# Table of band gaps for crystals that contain cadmium

For 7 crystals that contain cadmium, the band gaps were calculated with PBE0 using VASP, and the results are collected in the following table. All structures had first been relaxed using PBEsol, and these calculations start from the relaxed geometries. Unlike the other columns, the mean atomic mass is not calculated but is fixed by the chemical formula.

```
crystal	band gap (eV)	mean atomic mass (u)
ZnCdAs4 (F222)	1.91	80
MgZn2CdSe3S (Cm)	3.14	67
MgZnCd2Se4 (P3m1)	2.66	79
MgZn2CdSe2S2 (Cm)	3.45	61
ZnCdHgSe3 (P3m1)	1.61	103
Cd2Pb2SeS3 (P3m1)	2.51	102
CdS (P6_3mc)	2.93	72
```

In this set, MgZn2CdSe2S2 stands at the top in band gap, with 3.45 eV, and ZnCdHgSe3 at the bottom, with 1.61 eV. As a rule, though not without exceptions, the crystals whose band gap is larger are those whose mean atomic mass is lower. Not every pair follows this rule. With 2.51 eV against 1.91 eV, Cd2Pb2SeS3 has a larger band gap than ZnCdAs4, but its mean atomic mass is higher: 102 u compared with 80 u.

These calculations say nothing about whether every crystal listed can actually be made, and some exist only on paper.